Computed densities of states near the Fermi level of some crystals that contain gold

The table below lists the densities of states near the Fermi level of 8 crystals that contain gold, as calculated with PBEsol+SOC in FLEUR. The crystal structures had been relaxed beforehand with another method, r2SCAN. Note the difference in kind: the mean atomic mass comes from the formula, not from the calculations.

| crystal | structure | DOS within 0.2 eV of the Fermi level (states/eV per atom) | mean atomic mass (u) |
|---|---|---|---|
| Ag2Au7 | P-31m | 0.274 | 177.17 |
| GaAu5P | P4/mmm | 0.350 | 155.08 |
| AgAu3Pd2 | C2/m | 0.361 | 151.94 |
| Ag2Au | Cmcm | 0.294 | 137.57 |
| CuAu | CsCl type | 0.313 | 130.26 |
| Ag3Au | I4/mmm | 0.276 | 130.15 |
| AuPd3 | I4/mmm | 1.565 | 129.06 |
| Cu3Au | I4/mmm | 0.293 | 96.90 |

In this table, mean atomic mass and density of states near the Fermi level show no clear relation to each other. With a mean atomic mass of 130.26 u, CuAu is very close to AuPd3, at 129.06 u. The density of states near the Fermi level is another matter: 0.313 states/eV per atom for CuAu, 1.565 states/eV per atom for AuPd3.